For 15 crystals that contain tin, volume per atom and density were calculated with PBEsol, using VASP. The table gives the results. Not all of these crystals need be possible to make, and such calculations do not settle it. Some exist only on paper.

| crystal | volume per atom (Å³) | density (g/cm³) |
|---|---|---|
| Ta6AlSnC4 (P-6m2) | 13.5 | 13.16 |
| Ag5PdSn2 (Pmm2) | 17.6 | 10.39 |
| TiVCo4Sn2 (P4/nmm) | 13.3 | 8.93 |
| Mn3SnN (Pm-3m) | 11.1 | 8.87 |
| HfSnO2 (P321) | 15.8 | 8.64 |
| ZrSnPb2O6 (Pm) | 14.1 | 8.45 |
| Sn2Pb4Sb2O13 (Imm2) | 14.2 | 8.44 |
| Li2Ag4GeSn (P4/mmm) | 16.6 | 7.97 |
| SnPb4Se2S3 (I4mm) | 26.3 | 7.58 |
| BaEuSn2O6 (P4/mmm) | 13.9 | 7.44 |
| Sn5Te2Se3 (R-3m) | 28.1 | 6.41 |
| BaZr2SnO6 (Amm2) | 14.6 | 6.08 |
| Si2Ge3SnAs8 (Pm) | 24.3 | 4.83 |
| Mg2SnO4 (I-42d) | 13.2 | 4.16 |
| Li2SiSnCO7 (P2_1/m) | 11.8 | 3.34 |

Sn5Te2Se3 has the largest volume per atom in the table, 28.1 Å³. Mn3SnN has the smallest, 11.1 Å³. Sorting by density does not bring out any clear order in volume per atom. The density follows from two numbers. Divide the mean atomic mass (u) by the volume per atom (Å³) and multiply by 1.6605 for g/cm³.